## A table of work function and surface energy for films that contain nickel

This table gives calculated work function and surface energy for 10 films that contain nickel. The calculations used PBE and were run in GPAW 26.7.0.

| crystal | crystal structure | film | work function (eV) | surface energy (J/m²) |
|---|---|---|---|---|
| HfNi3(0001) | P6_3/mmc | 10.7 Å | 4.7 | 2.030 |
| Al2NiPt(110) | Pmmm | 8.5 Å | 4.8 | 1.245 |
| NiCu(110) | P4/mmm | 3.5 Å | 4.9 | 1.867 |
| Ni2Cu3(001) | Immm | 19.0 Å | 4.5 | 2.336 |
| CoNi2Si6(100) | Immm | 3.8 Å | 4.6 | 1.378 |
| TiNiSi(001) | P4/nmm | 6.2 Å | 3.4 | 1.776 |
| In2Ni(101) | I4/mcm | 4.2 Å | 4.1 | 0.724 |
| Zr2NiP(010) | P2_1/m | 3.6 Å | 3.5 | 1.991 |
| NiRuSiGe(001) | P2_1/m | 6.5 Å | 4.6 | 1.489 |
| Ni4Pt3(100) | C2/m | 10.7 Å | 5.2 | 2.032 |

The work function and the surface energy show no clear relation in this table. The range of work function runs from 3.4 eV for TiNiSi(001) up to 5.2 eV for Ni4Pt3(100).